**A look at substitution energy and distance to the site's neighbours in bismuth-doped crystals**

For 7 bismuth-doped crystals, the substitution energy and distance to the site's neighbours listed here come from calculations with MACE-MPA-0+D3(BJ), carried out in MACE 0.3.16.

```
crystal     crystal structure                                                                 defect  substitution energy (eV)  mean distance to neighbours (Å)
Si3Sn2C5                  R3m                                             Bi-doped, cell of 30 atoms                      3.25                           2.3153
PbI2                CdI2 type  Bi-doped, −0.75% biaxial strain in the (0001) plane, cell of 27 atoms                      0.86                           3.1113
GaInSe2                  P3m1                                             Bi-doped, cell of 32 atoms                      1.65                           2.8617
In6TeSe3S2                  –                                      Bi-doped, sheet, cell of 36 atoms                      1.83                           2.8777
W2SeS3                   C2/m                                             Bi-doped, cell of 24 atoms                      5.43                           2.6982
TiSnSe4                  P3m1                                             Bi-doped, cell of 24 atoms                      2.55                           2.8290
Mg2SiSnN4                  C2                                             Bi-doped, cell of 32 atoms                      2.15                           2.1974
```

As a rule, crystals with a larger distance to the site's neighbours here have a lower substitution energy, though the pattern is not without exceptions. Not every crystal follows suit. Although Bi-doped W2SeS3 exceeds Bi-doped Mg2SiSnN4 in distance to the site's neighbours, with 2.6982 Å against 2.1974 Å, its substitution energy of 5.43 eV is higher than that of Bi-doped Mg2SiSnN4, which is 2.15 eV.

Averaged over the 3 crystals that contain tin, the distance to the site's neighbours comes to 2.4472 Å. The remaining crystals average 2.8872 Å. Bi-doped Mg2SiSnN4 has the smallest distance to the site's neighbours in the table (2.1974 Å), and Bi-doped PbI2 the largest (3.1113 Å).

Here the defects carry no charge, and their energies are calculated for exchange of atoms with the pure elements.